**Crystals that contain phosphorus: effective hole mass, effective electron mass and density from calculations**

For 9 crystals that contain phosphorus we calculated the effective hole mass, effective electron mass and density with WC in SIESTA, and the table collects the results. Unlike the other columns, the mean atomic mass is fixed by the formula alone.

```
crystal            hole mass (mₑ)  electron mass (mₑ)  mean atomic mass (u)  density (g/cm³)
Al4Sb3P (P-43m)             0.192                 0.2                    63            3.852
Al3Ga3As4P2 (Cm)            0.206                 0.1                    54            4.051
Al3InP4 (R3m)               0.336                 0.3                    40            3.029
Al2Ga3InP6 (P3m1)           0.319                 0.2                    47            3.632
Al5Sb4P (Imm2)              0.300                 0.4                    65            3.943
Ga5As3P2 (Imm2)             0.131                 0.1                    64            4.777
Al5Sb2P3 (R3m)              0.249                 0.3                    47            3.252
Ag3PO3 (R3c)                0.621                 0.5                    58            7.190
Al5Sb2As2P (Cm)             0.320                 0.3                    56            3.718
```

The mean atomic mass and the density mostly go up together here. Where the mean atomic mass is higher, the density is usually higher too. One pair that breaks the pattern is Al5Sb4P and Ag3PO3. The mean atomic mass of Al5Sb4P is 65 u and that of Ag3PO3 is 58 u, yet the density of Al5Sb4P, 3.943 g/cm³, is lower than the 7.190 g/cm³ of Ag3PO3. You might expect Al5Sb4P to be denser than Ag3PO3, given its heavier atoms. But they take up more room, 27.499 Å³ per atom compared with 13.283 Å³, and since density is mean atomic mass over volume per atom, this decides it. The same thing happens with Al4Sb3P and Al3Ga3As4P2. Al4Sb3P has a higher mean atomic mass than Al3Ga3As4P2 (63 u versus 54 u), and still its density is lower, 3.852 g/cm³ compared with 4.051 g/cm³. Compare the volumes per atom: 27.166 Å³ for Al4Sb3P and 22.265 Å³ for Al3Ga3As4P2. The extra room in Al4Sb3P more than makes up for its heavier atoms, and because density is mean atomic mass over volume per atom, that explains why Al4Sb3P is less dense. The density is highest for Ag3PO3 (7.190 g/cm³) and lowest for Al3InP4 (3.029 g/cm³).